# Exercise: comparing defect formation energy, maximum shift of a host atom, gap between filled and empty levels and outward shift of the neighbours across point defects in crystals that contain lanthanum

Here we look at 15 point defects in crystals that contain lanthanum. Their defect formation energy, maximum shift of a host atom, gap between filled and empty levels and outward shift of the neighbours were calculated with PBE, using VASP 6.6.1, and are collected in the table.

```
crystal    crystal structure                                                                defect  defect formation energy (eV)  max. shift of a host atom (Å)  gap between filled and empty levels (eV)  mean outward shift of neighbours (Å)
RbLaS2                  R-3m  Rb vacancy, −2% biaxial strain in the (0001) plane, cell of 27 atoms                          3.36                          0.101                                       0.0                                 0.056
LaCuSeO               P4/nmm                                          La vacancy, cell of 31 atoms                          8.00                          0.242                                       0.0                                 0.241
Ba2LaNbO6               C2/m                                   La-on-Ba antisite, cell of 30 atoms                          0.16                          0.310                                       0.0                                −0.299
La3AgGeS7               P6_3                      Ag-on-S antisite (site 2 of 3), cell of 24 atoms                          3.77                          0.262                                       0.0                                −0.260
LaAlSi                I4_1md                                          Al vacancy, cell of 29 atoms                          1.20                          0.072                                       0.0                                −0.026
LaBeSbO               P4/nmm                                          La vacancy, cell of 31 atoms                          6.31                          0.250                                       0.0                                 0.249
KLaCl4                  R-3m                           Cl vacancy (10-fold site), cell of 23 atoms                          3.71                          0.233                                       0.2                                −0.098
LaCuTeO               P4/nmm                                           O vacancy, cell of 31 atoms                          6.24                          0.082                                       0.5                                 0.081
La5YO9                  P3m1                             O vacancy (site 2 of 9), cell of 44 atoms                          6.54                          0.093                                       0.5                                 0.055
La3NbO7                 Cmcm                            O vacancy (next to 2 Nb), cell of 43 atoms                          5.88                          0.246                                       0.5                                −0.026
LaCr2BO6                 R32                                   Cr-on-La antisite, cell of 40 atoms                          2.95                          0.636                                       0.8                                −0.592
LaYNb2O8                  C2                             O vacancy (site 1 of 4), cell of 23 atoms                          5.69                          0.148                                       0.9                                −0.003
La2ScAlO6                R-3                                           O vacancy, cell of 29 atoms                          6.20                          0.215                                       1.0                                −0.022
La2TiZnO6                R-3                                           O vacancy, cell of 29 atoms                          4.85                          0.652                                       1.3                                −0.175
LaScAl2O6               Imm2                                   Sc-on-La antisite, cell of 40 atoms                          0.76                          0.373                                       3.6                                −0.214
```

As a rule, the outward shift of the neighbours and the defect formation energy rise together here, although the rule need not hold for every pair. Check the Rb vacancy in RbLaS2 and the O vacancy in La3NbO7 for yourself. The Rb vacancy in RbLaS2 has the larger outward shift of the neighbours (0.056 Å, against −0.026 Å for the O vacancy in La3NbO7), yet its defect formation energy (3.36 eV) is lower than that of the O vacancy in La3NbO7 (5.88 eV). The defect formation energy ranges from 0.16 eV for the La-on-Ba antisite in Ba2LaNbO6 up to 8.00 eV for the La vacancy in LaCuSeO. We consider neutral defects only, with energies given for atoms exchanged with the pure elements.